A data brief on point defects in crystals that contain manganese: maximum atomic spin moment and outward shift of the neighbours

This brief collects calculated values of maximum atomic spin moment and outward shift of the neighbours for 16 point defects in crystals that contain manganese. All calculations were done with PBEsol in VASP.

\begin{tabular}{lrrrr}
\hline
crystal & crystal structure & defect & max. spin moment of an atom (μB) & mean outward shift of neighbours (Å) \\
\hline
MnCrB2 & Amm2 & Mn-on-Cr antisite, cell of 24 atoms & 1.571 & -0.009 \\
ZrMn2 & cubic Laves & Zr-on-Mn antisite, cell of 24 atoms & 0.796 & 0.118 \\
Lu2MnS4 & spinel & Lu vacancy, cell of 27 atoms & 4.057 & 0.110 \\
Mg3MnO4 & Pm-3m & O vacancy (next to 4 Mg and 2 Mn), cell of 31 atoms & 4.244 & -0.014 \\
MnPd & CsCl type & Mn vacancy, cell of 31 atoms & 3.804 & -0.079 \\
MgMnO3 & R-3 & Mn vacancy, cell of 39 atoms & 2.642 & 0.190 \\
MnZnTe2 & R3m & Te-on-Mn antisite, cell of 28 atoms & 4.180 & 0.277 \\
MnO2 & rutile & O vacancy, cell of 23 atoms & 2.987 & 0.089 \\
MnB2 & P6/mmm & Mn vacancy, cell of 23 atoms & 2.244 & -0.039 \\
MnFe3 & P4/mmm & Fe vacancy (next to 8 Fe), cell of 31 atoms & 2.018 & -0.059 \\
NaMnO2 & P-1 & Mn vacancy, cell of 23 atoms & 3.408 & 0.159 \\
Mn2In2O7 & Fd-3m & Mn vacancy, cell of 43 atoms & 2.788 & 0.315 \\
Mn2Cu2SbAs & P4mm & Cu vacancy, cell of 23 atoms & 3.456 & -0.035 \\
CaMn2Sb2 & P-3m1 & Ca-on-Sb antisite, −2.4\% biaxial strain in the (0001) plane, cell of 30 atoms & 3.650 & -0.313 \\
MnWO4 & P2/c & W vacancy, cell of 23 atoms & 3.539 & 0.293 \\
MnO & rock salt & Mn vacancy, cell of 31 atoms & 4.156 & 0.172 \\
\hline
\end{tabular}

At 0.315 Å, the outward shift of the neighbours of the Mn vacancy in Mn2In2O7 is the largest in the set. At the other end is the Ca-on-Sb antisite in CaMn2Sb2, with -0.313 Å. Knowing the maximum atomic spin moment of a crystal here says little about its outward shift of the neighbours. Taking only the 7 crystals that contain oxygen, the outward shift of the neighbours averages 0.172 Å. The remaining crystals average -0.003 Å.